Calculated band gaps of crystals that contain calcium

The table holds band gaps for 10 crystals that contain calcium. The values come from HSE06 calculations run in VASP. Before these calculations, each structure was relaxed with r2SCAN. Mean atomic mass comes from the formula alone, not from the calculations.

| crystal | band gap (eV) | mean atomic mass (u) |
|---|---|---|
| Ca3GeS (Imma) | 1.019 | 45.0 |
| CaF2 (fluorite) | 9.404 | 26.0 |
| BaCaPdO3 (C2/c) | 1.881 | 55.3 |
| Sr2CaSe3 (P-3m1) | 3.058 | 75.4 |
| BaCaRu2O6 (I-42m) | 0.000 | 47.6 |
| CaZnO2 (Cmmm) | 3.271 | 34.4 |
| Ca2Mg4Bi3As (P3m1) | 1.040 | 87.9 |
| Ca2SiO4 (I4/mmm) | 6.152 | 24.6 |
| CaMnO2 (P4/mmm) | 2.060 | 31.8 |
| Ca4ClF7 (Pm) | 7.509 | 27.4 |

As a rule, a higher mean atomic mass goes with a smaller band gap, though not in every case. Compare Sr2CaSe3 with Ca3GeS: mean atomic mass 75.4 u against 45.0 u, band gap 3.058 eV against 1.019 eV. The mean atomic mass of Sr2CaSe3 is higher, yet its band gap is larger. Ca2Mg4Bi3As and BaCaRu2O6 also break the trend. Ca2Mg4Bi3As has the higher mean atomic mass, 87.9 u against 47.6 u, yet its band gap is larger than that of BaCaRu2O6, 1.040 eV against 0.000 eV. Band gap ranges from 0.000 eV for BaCaRu2O6 to 9.404 eV for CaF2.